Table of band gaps for crystals of space group C2

Listed below are 10 crystals of space group C2 together with their band gaps, as obtained from calculations with TPSS in VASP. The underlying structures are those obtained from an earlier relaxation with PBEsol. The mean atomic mass in the table is not a calculated result but follows directly from the chemical formula.

```
crystal,band gap (eV),mean atomic mass (u)
TiTaSi3Ge,0.0,64.28
MnCrP8,0.0,35.47
Ta2FeCuO7,0.0,53.93
NbCrP8,0.0,39.27
TiVSi3Ge,0.0,42.62
Ga3In2As5,0.2,81.34
Si2GeSnO8,3.7,31.29
Ti2SnO6,3.8,34.49
Si3GeO8,5.1,23.74
AlGaP2O8,5.3,23.89
```

A comparison of group means shows that the 5 crystals that contain oxygen average 3.6 eV in band gap, and the others 0.0 eV. Crystals with a larger band gap tend to have a lower mean atomic mass, although the relation is not strict. A counterexample is provided by Ga3In2As5 and MnCrP8. The former has the larger band gap, 0.2 eV as opposed to 0.0 eV, but the higher mean atomic mass, 81.34 u as opposed to 35.47 u.